Point defects in crystals that contain arsenic and their change in volume per atom, distance to the site's neighbours and maximum gap near the Fermi level

We have now calculated the change in volume per atom, distance to the site's neighbours and maximum gap near the Fermi level for 11 point defects in crystals that contain arsenic, using PBEsol in VASP 6.6.1, and the results are collected in the table.

| crystal | crystal structure | defect | change in volume (%) | mean distance to neighbours (Å) | max. gap near the Fermi level (eV) |
|---|---|---|---|---|---|
| Al2GaAs2P | P3m1 | S-doped, cell of 24 atoms | −1.27 | 2.4320 | 1.01 |
| AlIn3As4 | P-43m | Ti-doped, cell of 32 atoms | −0.73 | 2.5055 | 0.52 |
| Al2InAs3 | P3m1 | Zn-doped, cell of 24 atoms | −0.57 | 2.4573 | 0.83 |
| Al2In3As4P | R3m | Zn-doped, cell of 30 atoms | −0.40 | 2.4748 | 0.43 |
| MgSnAs2 | I-42d | Al-doped, cell of 32 atoms | −0.31 | 2.4924 | 0.28 |
| Al3SbAs2 | Imm2 | Te-doped, cell of 30 atoms | −0.15 | 2.7273 | 1.07 |
| Al6Sb3As2P | P31m | Ga-doped, cell of 36 atoms | −0.14 | 2.5575 | 0.26 |
| Al7GaSb4As4 | Cm | 7.14% Cd | 0.65 | 2.6801 | 0.21 |
| AlGaAsP | P3m1 | In-doped, cell of 32 atoms | 1.45 | 2.5420 | 0.99 |
| Ga2AsP | R3m | In-doped, cell of 32 atoms | 1.54 | 2.5537 | 0.77 |
| Al3Ga2InAs6 | Cm | Sn-doped, cell of 24 atoms | 2.63 | 2.6493 | 0.36 |

On the whole, the distance to the site's neighbours follows the change in volume per atom upward, although some crystals may not fit the trend. Compare In-doped Ga2AsP with Te-doped Al3SbAs2. The change in volume per atom is larger for In-doped Ga2AsP (1.54 % against −0.15 %), but the distance to the site's neighbours of In-doped Ga2AsP is smaller (2.5537 Å against 2.7273 Å). Of the crystals in the table, Te-doped Al3SbAs2 has the largest distance to the site's neighbours, at 2.7273 Å, and S-doped Al2GaAs2P the smallest, at 2.4320 Å.